# Log entry: change in volume per atom, distance to the site's neighbours and maximum gap near the Fermi level of point defects in crystals that contain gold

For 8 point defects in crystals that contain gold we now have change in volume per atom, distance to the site's neighbours and maximum gap near the Fermi level, calculated at the r2SCAN level in the unnamed code. They are all in the table.

| crystal | crystal structure | defect | change in volume (%) | mean distance to neighbours (Å) | max. gap near the Fermi level (eV) |
|---|---|---|---|---|---|
| LiAuF6 | R-3 | Ni-doped, cell of 32 atoms | -2.5 | 1.760 | 1.8 |
| KAuS | Cmcm | N-doped, cell of 24 atoms | -1.1 | 2.002 | 1.2 |
| LaYCuAuO4 | P-6m2 | Ag-doped, cell of 48 atoms | 0.6 | 2.009 | 2.7 |
| AuPS4 | I-4 | Hg-doped, cell of 24 atoms | 3.0 | 2.565 | 1.0 |
| BaAu2SnS4 | C222_1 | Pb-doped, cell of 32 atoms | 0.4 | 2.569 | 0.6 |
| NbAu3Te4 | P-43m | Se-doped, cell of 32 atoms | -0.6 | 2.595 | 1.2 |
| La3Au3Bi4 | I-43d | Se-doped, cell of 40 atoms | -0.3 | 2.951 | 0.5 |
| RbAu | CsCl type | 3.7% Ba | -0.4 | 3.325 | 0.5 |

Roughly speaking, distance to the site's neighbours runs against maximum gap near the Fermi level: a larger maximum gap near the Fermi level mostly goes with a smaller distance to the site's neighbours. Se-doped NbAu3Te4 and Hg-doped AuPS4 don't fit this. The maximum gap near the Fermi level of Se-doped NbAu3Te4 is larger (1.2 eV vs. 1.0 eV), but its distance to the site's neighbours of 2.595 Å is larger than the 2.565 Å of Hg-doped AuPS4. The distance to the site's neighbours runs from 1.760 Å for Ni-doped LiAuF6 up to 3.325 Å for RbAu with 3.7% Ba.